For 20 crystals of three elements, the table reports the mean nearest-neighbour distance, maximum zone-centre phonon frequency without LO shift, formation energy and minimum optical phonon frequency, computed at the PET-OMat-S level in UPET.

\begin{tabular}{lrrrr}
\hline
crystal & mean nearest-neighbour distance (Å) & max. phonon at Γ, no LO shift (cm⁻¹) & formation energy (eV/atom) & min. optical phonon at Γ (cm⁻¹) \\
\hline
HfWS4 (P-4m2) & 2.4745 & 388.7 & -0.618 & -66 \\
Cu6SeS5 (P3m1) & 2.2369 & 426.5 & -0.184 & -29 \\
In5B2N7 (R3m) & 1.9120 & 1169.2 & 0.204 & -253 \\
CrMoN2 (Pmm2) & 2.0939 & 612.3 & -0.467 & 161 \\
ScTi4Ta (F-43m) & 2.8399 & 285.7 & 0.257 & -109 \\
Co3Cu3Sn2 (Amm2) & 2.5737 & 237.2 & 0.077 & 85 \\
Mg6AgAu (P4/mmm) & 3.0052 & 295.8 & -0.222 & 55 \\
MgGa2S4 (Cccm) & 2.3746 & 400.6 & -0.760 & -92 \\
Al3NiRu (I4mm) & 2.5310 & 418.3 & -0.622 & 151 \\
Cu2AuSn3 (P-3m1) & 2.6727 & 212.6 & -0.094 & 34 \\
Cd4Te3S (Pm-3m) & 3.0010 & 128.5 & -0.281 & -85 \\
MnFeCo2 (I-4m2) & 2.4751 & 248.2 & 0.036 & 196 \\
Li2CdAg (F-43m) & 2.8553 & 328.5 & -0.249 & 112 \\
Co2Ni3Si10 (R-3m) & 2.3120 & 394.8 & -0.416 & 59 \\
HgZnTe2 (P3m1) & 2.7349 & 160.7 & -0.295 & 28 \\
ScTiSi (P4/nmm) & 2.7330 & 312.7 & -0.687 & 154 \\
CaIn2Si2 (P4mm) & 2.8093 & 352.1 & 0.060 & 76 \\
GeSn5C4 (Imm2) & 2.2576 & 586.5 & 0.720 & 65 \\
ZrHfNb4 (F-43m) & 2.9364 & 286.0 & 0.046 & 107 \\
YIrC2 (Amm2) & 1.8857 & 1303.2 & -0.345 & 138 \\
\hline
\end{tabular}

As a tendency, the maximum zone-centre phonon frequency without LO shift is lower for crystals whose mean nearest-neighbour distance is larger. Mg6AgAu and HgZnTe2 run against the tendency: with a mean nearest-neighbour distance of 3.0052 Å against 2.7349 Å, Mg6AgAu has the larger mean nearest-neighbour distance, whereas its maximum zone-centre phonon frequency without LO shift, 295.8 cm⁻¹ against 160.7 cm⁻¹, is higher. Li2CdAg and Co3Cu3Sn2 also do not follow the tendency. The mean nearest-neighbour distance of Li2CdAg is 2.8553 Å and that of Co3Cu3Sn2 is 2.5737 Å, so Li2CdAg has the larger mean nearest-neighbour distance. Its maximum zone-centre phonon frequency without LO shift, however, is 328.5 cm⁻¹, which is higher than the 237.2 cm⁻¹ of Co3Cu3Sn2. The table reports imaginary phonon frequencies as negative values. A structure with one or more of these is not stable in the form listed.